# Data on crystals of space group R3m: density, volume per atom, effective electron mass and effective hole mass

The values in this table are calculated density, volume per atom, effective electron mass and effective hole mass for 8 crystals of space group R3m, obtained with PBE as implemented in GPAW.

\begin{tabular}{lrrrr}
\hline
crystal & density (g/cm³) & volume per atom (Å³) & electron mass (mₑ) & hole mass (mₑ) \\
\hline
AlInAs2 & 4.596 & 26.34 & 0.03 & 0.08 \\
Al3In2As5 & 4.414 & 25.78 & 0.05 & 0.12 \\
AlAuAsI & 6.177 & 28.61 & 0.11 & 0.24 \\
AlBAs2 & 4.166 & 18.70 & 0.12 & 0.20 \\
AlAuAsBr & 5.852 & 26.87 & 0.16 & 0.29 \\
InBN2 & 5.958 & 10.70 & 0.16 & 0.32 \\
AlAuAsCl & 5.352 & 25.93 & 0.22 & 0.33 \\
HfSeS & 6.450 & 24.85 & 0.27 & 0.33 \\
\hline
\end{tabular}

The effective hole mass decreases steadily in the series AlAuAsCl 0.33 mₑ, AlAuAsBr 0.29 mₑ, AlAuAsI 0.24 mₑ. Crystals with a larger effective electron mass mostly have a larger effective hole mass as well. The tendency does not hold for AlBAs2 and AlAuAsI. Although the effective electron mass of AlBAs2, 0.12 mₑ, is larger than that of AlAuAsI, 0.11 mₑ, its effective hole mass of 0.20 mₑ is smaller than the 0.24 mₑ of AlAuAsI. Of the crystals, 3 contain indium. Their mean effective hole mass is 0.17 mₑ, compared with 0.28 mₑ for the remainder.